**Crystals of space group P3m1: density, effective electron mass and effective hole mass**

Here are 9 crystals of space group P3m1. The columns show density, effective electron mass and effective hole mass. These are calculated values. The method is r2SCAN, and the program is VASP. Keep one limit in mind. The calculations do not show which crystals can be made. Some exist only in theory.

| crystal | density (g/cm³) | electron mass (mₑ) | hole mass (mₑ) |
|---|---|---|---|
| Ga2InP3 | 4.37 | 0.112 | 0.23 |
| Zn3Cd3TeS5 | 4.75 | 0.158 | 0.32 |
| B3P2N | 3.06 | 0.383 | 0.30 |
| Al5GaAs3P3 | 3.34 | 0.361 | 0.31 |
| Zn5HgSe2S4 | 5.20 | 0.164 | 0.46 |
| ZrHfSnO6 | 8.23 | 0.759 | 0.96 |
| Mg2Cd4Se3S3 | 4.38 | 0.171 | 0.49 |
| BaTiO3 | 5.62 | 1.633 | 3.44 |
| LiYSO | 3.38 | 0.806 | 0.87 |

A higher density mostly goes with a larger effective hole mass. The link is not strict. Not every pair fits. Zn3Cd3TeS5 has the higher density, 4.75 g/cm³ compared with 3.38 g/cm³ for LiYSO. Its effective hole mass, 0.32 mₑ, is smaller than the 0.87 mₑ of LiYSO.

Consider the crystals that contain phosphorus. There are 3 of them. On average their density is 3.59 g/cm³, against 5.26 g/cm³ for the others. ZrHfSnO6 has the highest density in the table, at 8.23 g/cm³. B3P2N has the lowest, at 3.06 g/cm³.